### Computed work function, surface energy and mean nearest-neighbour distance in films with (110) faces

Each of the 10 films with (110) faces below was calculated with PBEsol in the unnamed code, and the table gives the resulting work function, surface energy and mean nearest-neighbour distance.

| crystal | crystal structure | film | work function (eV) | surface energy (J/m²) | mean nearest-neighbour distance (Å) |
|---|---|---|---|---|---|
| Li2CdAg(110) | F-43m | 11.4 Å | 3.770 | 0.8 | 2.7345 |
| YNiBi(110) | half-Heusler | 11.3 Å | 3.650 | 1.3 | 2.6783 |
| FeNi(110) | P4/mmm | 10.5 Å | 4.743 | 2.8 | 2.4465 |
| SrZn2Ag(110) | P4/mmm | 9.7 Å | 3.034 | 0.4 | 2.7893 |
| WSi2(110) | I4/mmm | 6.8 Å | 4.404 | 2.5 | 2.5311 |
| NbVN2(110) | Cmc2_1 | 11.8 Å | 2.945 | 3.3 | 2.0724 |
| LaIrP(110) | I4_1md | 5.8 Å | 3.289 | 1.2 | 2.4989 |
| W4Mo3(110) | I4/mmm | 4.4 Å | 4.558 | 3.2 | 2.5606 |
| La3PTe2(110) | I4/mmm | 6.3 Å | 3.107 | 0.5 | 2.9699 |
| AlCoAgPt(110) | F-43m | 6.4 Å | 4.886 | 1.6 | 2.5335 |

The surface energy is highest for NbVN2(110) (3.3 J/m²) and lowest for SrZn2Ag(110) (0.4 J/m²). Crystals with a higher surface energy mostly have a smaller mean nearest-neighbour distance, though not in every case. Compare W4Mo3(110) and LaIrP(110): the surface energy is 3.2 J/m² for W4Mo3(110) and 1.2 J/m² for LaIrP(110), while the mean nearest-neighbour distance is 2.5606 Å and 2.4989 Å. So here the higher surface energy goes with the larger mean nearest-neighbour distance. The 3 crystals that contain silver have a mean surface energy of 0.9 J/m², the others one of 2.1 J/m².